**Calculated minimum optical phonon frequency, density of states near the Fermi level, elastic constant C13 and maximum zone-centre phonon frequency without LO shift of crystals of space group R3m that contain carbon**

For 11 crystals of space group R3m that contain carbon, the minimum optical phonon frequency, density of states near the Fermi level, elastic constant C13 and maximum zone-centre phonon frequency without LO shift were calculated with PBEsol using the unnamed code and are given below.

```
crystal   min. optical phonon at Γ (cm⁻¹)  DOS within 0.2 eV of the Fermi level (states/eV per atom)  C13 (GPa)  max. phonon at Γ, no LO shift (cm⁻¹)
TiAlCN                              148.8                                                      0.080     108.90                                 734.8
TaWC                                136.2                                                      0.510     206.32                                 694.0
NbSiC2                              137.2                                                      0.461     111.31                                 699.0
HfAlCN                              154.4                                                      0.051      96.22                                 700.3
Ta2AlC                              137.8                                                      0.335     131.07                                 679.5
WGeC2                                89.8                                                      0.338     108.39                                 662.3
TiNbMoC2                            152.2                                                      0.355     151.79                                 641.0
TaVC2                               118.3                                                      0.545     163.38                                 669.5
HfVMoC2                             115.8                                                      0.313     145.75                                 673.8
HfMoC                               164.0                                                      0.639     157.36                                 656.3
TaMoCN                              147.3                                                      0.358     203.86                                 728.2
```

Crystals with a higher elastic constant C13 tend to have a higher density of states near the Fermi level as well. TaWC departs from this trend: its elastic constant C13 of 206.32 GPa exceeds the 157.36 GPa of HfMoC, yet its density of states near the Fermi level of 0.510 states/eV per atom is lower than the 0.639 states/eV per atom of HfMoC. Another counterexample involves TiNbMoC2 and NbSiC2. Although TiNbMoC2 has the higher elastic constant C13 of the two (151.79 GPa against 111.31 GPa), its density of states near the Fermi level of 0.355 states/eV per atom is lower than the value of 0.461 states/eV per atom for NbSiC2.